Longitudinal speed of sound, volume per atom and minimum optical phonon frequency calculated for crystals that contain tungsten

Calculated values of the longitudinal speed of sound, volume per atom and minimum optical phonon frequency are reported for 7 crystals that contain tungsten. All calculations were performed with SevenNet at the SevenNet-0 level.

```
crystal   structure  longitudinal speed of sound (km/s)  volume per atom (Å³)  min. optical phonon at Γ (cm⁻¹)
ZrHfW2C4       C2/m                                 5.9                 11.51                             54.5
Hf2VWC4        C2/m                                 5.9                 11.08                             65.6
Hf2TaWC4       C2/m                                 5.6                 11.62                             68.0
Hf2NbWC4       C2/m                                 6.0                 11.67                             72.6
MgCdW2O8         P2                                 5.1                 12.41                             83.2
Ni2W           Cmcm                                 5.0                 12.41                            102.3
CoW         WC type                                 5.4                 13.36                            106.2
```

A higher longitudinal speed of sound is generally accompanied by a lower minimum optical phonon frequency, although the trend is not strict. One counterexample is found in Hf2NbWC4, whose longitudinal speed of sound is higher than that of ZrHfW2C4 (6.0 km/s against 5.9 km/s) while its minimum optical phonon frequency is higher (72.6 cm⁻¹ against 54.5 cm⁻¹). The upper end of the longitudinal speed of sound range is occupied by Hf2NbWC4 (6.0 km/s) and the lower end by Ni2W (5.0 km/s).